**Crystals that contain tin: band gap and formation energy**

The entries in the table are the band gap and formation energy of 6 crystals that contain tin, computed with PBE+D3(BJ) in the unnamed code. The mean atomic mass in the table is not a result of the calculations but follows directly from the chemical formula. Band gaps calculated with PBE+D3(BJ) are usually smaller than measured ones.

| crystal | structure | mean atomic mass (u) | band gap (eV) | formation energy (eV/atom) |
|---|---|---|---|---|
| Cd3Sn5O8 | P4mm | 66.2 | 0.000 | -1.0271 |
| NbSnSe2S2 | Cm | 72.3 | 0.000 | -0.5374 |
| GeSnSe3S | Cm | 76.7 | 0.149 | -0.2913 |
| TaMo2SnSe4S4 | P3m1 | 78.0 | 0.000 | -0.6440 |
| SnSe2 | CdI2 type | 92.2 | 0.347 | -0.3708 |
| PtSn2Se6 | R-3 | 100.7 | 0.221 | -0.3989 |

Taking the 3 crystals that contain sulfur as one group and the rest as another, the mean band gap comes to 0.050 eV and 0.189 eV. As a rule, though not always, a crystal with a larger band gap also has a higher mean atomic mass. The trend does not hold for GeSnSe3S and TaMo2SnSe4S4. With 0.149 eV, GeSnSe3S has the larger band gap (against 0.000 eV for TaMo2SnSe4S4), but its mean atomic mass is lower: 76.7 u against 78.0 u.